Calculated shortest interatomic distances of crystals of two elements

For this exercise I calculated the shortest interatomic distances of 17 crystals of two elements with PBE, running the unnamed code, and collected the results in the table below. The mean atomic mass column is taken from the formula, not from the calculations.

| crystal | shortest distance (Å) | mean atomic mass (u) |
|---|---|---|
| BiSb (CsCl type) | 3.37 | 165 |
| WTe2 (Fm-3m) | 2.88 | 146 |
| Sn2Pt (cubic Laves) | 2.96 | 144 |
| In2Au (cubic Laves) | 3.02 | 142 |
| TlAs (CsCl type) | 3.19 | 140 |
| MoTe2 (Fm-3m) | 2.88 | 117 |
| WSe2 (rutile) | 2.51 | 114 |
| W3N4 (Pm-3m) | 2.11 | 87 |
| CsCl (CsCl type) | 3.64 | 84 |
| VBr3 (ReO3 type) | 2.54 | 73 |
| AlRu (CsCl type) | 2.60 | 64 |
| SnS2 (rutile) | 2.54 | 61 |
| PdCl2 (fluorite) | 2.74 | 59 |
| MoN (rock salt) | 2.17 | 55 |
| TeO2 (P2_12_12_1) | 1.91 | 53 |
| VS (zinc blende) | 2.32 | 42 |
| CoO (CsCl type) | 2.27 | 37 |

Of all entries, CsCl has the largest shortest interatomic distance, at 3.64 Å, and TeO2 the smallest, at 1.91 Å. A higher mean atomic mass tends to come with a larger shortest interatomic distance here, although the pattern is not strict. There are exceptions, such as WTe2 and CsCl: WTe2 has the higher mean atomic mass (146 u against 84 u), yet its shortest interatomic distance is smaller (2.88 Å against 3.64 Å).